Results for crystals that contain nickel: mean nearest-neighbour distances

Listed are 21 crystals that contain nickel with their mean nearest-neighbour distances, as calculated by r2SCAN in the unnamed code. Mean atomic masses were determined from the formulae and are not outputs of the calculations.

| crystal | mean atomic mass (u) | mean nearest-neighbour distance (Å) |
|---|---|---|
| Y2ZnNiO6 (R-3) | 39.79 | 1.9555 |
| Sr2NiMoO6 (I4/m) | 42.59 | 2.0646 |
| Co3Ni2Si10 (C2/m) | 38.34 | 2.2919 |
| Ni2PtSi2Ge (Pmm2) | 73.54 | 2.3125 |
| Ni3PdSiGe3 (Pm) | 66.06 | 2.3546 |
| Ni2Pt2SiGe3 (Pm) | 94.19 | 2.3949 |
| FeNi (Pmma) | 57.27 | 2.4700 |
| Ni2SbAs (P-6m2) | 78.52 | 2.4733 |
| Al2NiCu5 (Pn-3m) | 53.80 | 2.4886 |
| NiCu3 (R-3m) | 62.33 | 2.4906 |
| NiCu3 (Pmmm) | 62.33 | 2.4909 |
| MnFe2Ni12Pt (R-3m) | 66.63 | 2.4959 |
| Al3Ni2Pt (P4/mmm) | 65.57 | 2.5150 |
| Al2Ni5Pt (I4/mmm) | 67.81 | 2.5339 |
| NiCu6Pt (Fm-3m) | 79.38 | 2.5626 |
| In2Ni3Sb (P6/mmm) | 87.91 | 2.6139 |
| NiPt (P4/mmm) | 126.89 | 2.6193 |
| NaNi4Sb12 (Im-3) | 101.11 | 2.6376 |
| Ni3Ag3Sn2 (Pmm2) | 92.14 | 2.6539 |
| NiAu3 (C2/m) | 162.40 | 2.6827 |
| GdNiSb (half-Heusler) | 112.57 | 2.7604 |

On the whole, the mean atomic mass is higher where the mean nearest-neighbour distance is larger, although the tendency is not strict. The tendency does not hold for Al3Ni2Pt compared with Ni2Pt2SiGe3. With mean nearest-neighbour distance values of 2.5150 Å and 2.3949 Å, their mean atomic masses are 65.57 u and 94.19 u, so the mean atomic mass of Al3Ni2Pt is lower. For GdNiSb, a mean nearest-neighbour distance of 2.7604 Å is obtained, the largest in the table. The smallest, 1.9555 Å, is obtained for Y2ZnNiO6. Nearly equal values of the mean nearest-neighbour distance are found for Ni3Ag3Sn2 and NiAu3 (2.6539 Å, 2.6827 Å), but the mean atomic mass is clearly different (92.14 u against 162.40 u).